For 7 single layers that contain sulfur, the mean nearest-neighbour distance and density of states near the Fermi level were calculated with PBE, using GPAW, and are collected in the table below.

| crystal | mean nearest-neighbour distance (Å) | DOS within 0.2 eV of the Fermi level (states/eV per atom) |
|---|---|---|
| Nb2WMoS8 | 2.44 | 0.47 |
| Ta3Se5S | 2.55 | 0.79 |
| PtMoS4 | 2.41 | 0.79 |
| AlGaCuS4 | 2.29 | 0.34 |
| Ti2Si2TeSe3S4 | 2.42 | 0.26 |
| Cd3GeTeSe2S | 2.72 | 0.20 |
| TaMoSe2S2 | 2.48 | 0.50 |

Sorting the crystals by mean nearest-neighbour distance leaves the density of states near the Fermi level without any clear order, so the two appear unrelated in this set. The mean nearest-neighbour distance of PtMoS4 (2.41 Å) is close to that of Ti2Si2TeSe3S4 (2.42 Å). Their density of states near the Fermi level, however, differs clearly, at 0.79 states/eV per atom against 0.26 states/eV per atom.